### Calculated maximum shift of a host atom and gap between filled and empty levels of zirconium interstitials

For each of 7 zirconium interstitials the table gives maximum shift of a host atom and gap between filled and empty levels from PBEsol calculations run in VASP 6.6.1.

```
crystal,crystal structure,defect,max. shift of a host atom (Å),gap between filled and empty levels (eV)
ZrHfN2F2,P-4m2,"Zr interstitial, cell of 25 atoms",0.1,1.277
ZrHfO4,P-4m2,"Zr interstitial, cell of 25 atoms",0.2,1.054
ZrHf3O8,Pmm2,"Zr interstitial, cell of 25 atoms",0.2,0.921
Zr3TiO8,I-42m,"Zr interstitial, cell of 25 atoms",0.3,0.336
Zr3HfO8,P-42m,"Zr interstitial, cell of 25 atoms",0.2,1.211
ZrO2,P4_2/nmc,"Zr interstitial, −1.2% biaxial strain in the (001) plane, cell of 25 atoms",0.2,1.273
ZrHf2TiO8,Pm,"Zr interstitial, cell of 25 atoms",0.7,0.197
```

The gap between filled and empty levels is largest for the Zr interstitial in ZrHfN2F2 (1.277 eV) and smallest for the Zr interstitial in ZrHf2TiO8 (0.197 eV). On the whole, the maximum shift of a host atom is smaller for crystals whose gap between filled and empty levels is larger.